Carbon-doped crystals: change in volume per atom and substitution energy

I calculated the change in volume per atom and substitution energy of 16 carbon-doped crystals with SevenNet-0+D3(BJ), using SevenNet, and collected the results in the table below.

\begin{tabular}{lrrrr}
\hline
crystal & crystal structure & defect & change in volume (\%) & substitution energy (eV) \\
\hline
Al4GaP5 & R3m & C-doped, cell of 30 atoms & -3.16 & 2.23 \\
Ga4Se3S & P3m1 & C-doped, +2\% biaxial strain in the (0001) plane, cell of 32 atoms & -2.35 & 4.01 \\
WS2 & P6\_3/mmc & C-doped, cell of 24 atoms & -1.51 & 3.49 \\
AlGa3P2N2 & P3m1 & C-doped, cell of 32 atoms & -0.62 & 1.49 \\
ZnGeN2 & R3m & C-doped, cell of 28 atoms & -0.17 & 1.72 \\
AlN & P6\_3/mmc & C-doped, cell of 48 atoms & 0.29 & 3.57 \\
GaN & zinc blende & C-doped, cell of 32 atoms & 0.36 & 3.03 \\
Sn3N4 & P31c & C-doped, cell of 28 atoms & 0.68 & 2.67 \\
ScAlN2 & C2/m & C-doped, cell of 48 atoms & 0.76 & 3.28 \\
Si5GeN8 & Pm & C-doped, cell of 42 atoms & 0.76 & 3.70 \\
GaAlN2 & P3m1 & C-doped, cell of 36 atoms & 0.78 & 3.80 \\
GaAl3N4 & Pm & C-doped, cell of 32 atoms & 0.97 & 3.89 \\
Si3N4 & P6\_3/m & C-doped, cell of 28 atoms & 1.02 & 3.82 \\
Si2GeN4 & Pm & C-doped, cell of 28 atoms & 1.07 & 3.12 \\
Al2Ga3InN6 & Cm & C-doped, cell of 24 atoms & 1.11 & 3.24 \\
Si3Ge3N8 & Pm & C-doped, cell of 28 atoms & 1.36 & 3.31 \\
\hline
\end{tabular}

The change in volume per atom is largest for C-doped Si3Ge3N8, at 1.36 %, and smallest for C-doped Al4GaP5, at -3.16 %. I could not find a clear link between the substitution energy and the change in volume per atom in these data. I split the table into the 13 crystals that contain nitrogen and the others. The mean change in volume per atom is 0.64 % for the first group and -2.34 % for the second.